# Data: volume per atom and minimum optical phonon frequency of crystals of space group Pm

Below are volume per atom and minimum optical phonon frequency for 8 crystals of space group Pm. The values were computed with PET-OMat-S, using UPET 0.3.1.

```
crystal     volume per atom (Å³)  min. optical phonon at Γ (cm⁻¹)
Hf2SiSnO8                  11.48                           −138.8
Ni4Pd3Si                   12.63                             84.6
CoIr                       12.92                             84.4
HfTi2WSi4                  15.24                            115.6
ZrHfTa2Si4                 16.35                            112.1
CuAg4PdSn2                 18.03                             55.7
In3BAs2P2                  23.73                            −89.6
In3BAs4                    25.14                             29.9
```

For these crystals, volume per atom and minimum optical phonon frequency are not related in any evident way. The 4 crystals that contain silicon have a mean volume per atom of 13.93 Å³, the others one of 19.96 Å³. Volume per atom: maximum 25.14 Å³ (In3BAs4), minimum 11.48 Å³ (Hf2SiSnO8). Negative entries in the table denote imaginary phonon frequencies. An imaginary frequency means the structure is not stable in this form.